### Status of the work function and density of states near the Fermi level calculations for sheets that contain tellurium

This report covers 9 sheets that contain tellurium. For each of them I calculated the work function and density of states near the Fermi level with r2SCAN+rVV10 in VASP, and the table gives the values. Before these calculations, the structures had been relaxed with PBE+D3(BJ).

<table>
<tr><th>crystal</th><th>form</th><th>work function (eV)</th><th>DOS within 0.2 eV of the Fermi level (states/eV per atom)</th></tr>
<tr><td>TaTe2</td><td>single layer</td><td>4.5</td><td>0.6</td></tr>
<tr><td>TiTaTe2S2</td><td>2 layers</td><td>4.8</td><td>0.5</td></tr>
<tr><td>TiTe2</td><td>4 layers</td><td>5.0</td><td>0.4</td></tr>
<tr><td>ZrSnTe4</td><td>2 layers</td><td>5.4</td><td>0.3</td></tr>
<tr><td>MoTeSe</td><td>2 layers</td><td>4.7</td><td>0.3</td></tr>
<tr><td>In2Te3</td><td>3 layers</td><td>5.4</td><td>0.2</td></tr>
<tr><td>Hf4Te4SeS3</td><td>single layer</td><td>4.7</td><td>0.1</td></tr>
<tr><td>HfTeSe</td><td>single layer</td><td>4.9</td><td>0.1</td></tr>
<tr><td>GaTlTeSe</td><td>2 layers</td><td>4.6</td><td>0.1</td></tr>
</table>

The mean density of states near the Fermi level differs between the two groups, at 0.1 states/eV per atom for the 4 crystals that contain selenium and 0.4 states/eV per atom for all others. Knowing the density of states near the Fermi level of a crystal here tells me little about its work function.